### Maximum atomic spin moment, formation energy and density of states near the Fermi level of crystals of space group Amm2 that contain cobalt

This page collects calculated maximum atomic spin moment, formation energy and density of states near the Fermi level for 14 crystals of space group Amm2 that contain cobalt. The calculations used PBEsol in Quantum ESPRESSO. Mean atomic masses were not calculated. They were taken from the formulas.

```
crystal,max. spin moment of an atom (μB),formation energy (eV/atom),DOS within 0.2 eV of the Fermi level (states/eV per atom),mean atomic mass (u)
Fe3Co5,2.51,0.07,1.078,58
CoCu,1.70,0.12,0.798,61
Co5PtSi3,1.10,-0.39,0.962,64
Fe3CoNiPd,2.79,0.01,0.833,65
MnFeCo3Pd3,3.35,0.03,0.973,76
Co3Cu3Sb2,1.09,0.13,0.929,76
CoNi2Pd3,2.08,0.09,1.449,83
CoPd3Ge2,1.58,-0.14,0.922,87
Fe3CoAuPd,2.84,0.05,0.675,88
Co2PdPt3Si3,1.09,-0.48,0.722,99
Co5IrW2,0.57,-0.14,0.735,107
NbCo4Ir2W,0.27,-0.25,0.769,112
Co4Ir2WMo,0.61,-0.16,0.767,112
TaCo4Ir2W,0.22,-0.28,0.764,123
```

CoNi2Pd3 has the highest density of states near the Fermi level here (1.449 states/eV per atom). Fe3CoAuPd has the lowest (0.675 states/eV per atom). In this table, the mean atomic mass tends to drop as the density of states near the Fermi level rises. The tendency does not hold for CoNi2Pd3 compared with CoCu. CoNi2Pd3 has the higher density of states near the Fermi level, 1.449 states/eV per atom against 0.798 states/eV per atom. Its mean atomic mass of 83 u is still higher than the 61 u of CoCu. The 4 crystals that contain iridium have a mean density of states near the Fermi level of 0.759 states/eV per atom. The others average 0.934 states/eV per atom.

Calculations like these do not show which crystals can be made. A few of the crystals listed exist only on paper.